# Gap between filled and empty levels and maximum shift of a host atom in a set of point defects in crystals that contain zinc

This table collects calculated gap between filled and empty levels and maximum shift of a host atom for 6 point defects in crystals that contain zinc, obtained with r2SCAN in VASP 6.6.1.

| crystal | crystal structure | defect | gap between filled and empty levels (eV) | max. shift of a host atom (Å) |
|---|---|---|---|---|
| ZnCdO2 | R3m | Zn interstitial, cell of 29 atoms | 0.000 | 1.9 |
| ZnCd3Te4 | Amm2 | Cd-on-Zn antisite, cell of 32 atoms | 1.212 | 0.2 |
| Zn5Te4Se | Cm | Zn-on-Te antisite (site 4 of 4), cell of 30 atoms | 0.666 | 0.9 |
| ZnSnN2 | R3m | H interstitial, cell of 29 atoms | 0.000 | 0.6 |
| Zn2CdTe3 | P3m1 | Cd-on-Zn antisite (site 1 of 2), cell of 24 atoms | 1.373 | 0.2 |
| Mg3ZnS3O | Amm2 | Mg-on-Zn antisite, cell of 32 atoms | 2.851 | 0.1 |

As a tendency, the gap between filled and empty levels decreases as the maximum shift of a host atom increases, so crystals with a larger maximum shift of a host atom mostly show a smaller gap between filled and empty levels. The tendency does not hold for the Zn-on-Te antisite in Zn5Te4Se and the H interstitial in ZnSnN2. Although the maximum shift of a host atom of the Zn-on-Te antisite in Zn5Te4Se is larger (0.9 Å against 0.6 Å), its gap between filled and empty levels is larger (0.666 eV against 0.000 eV).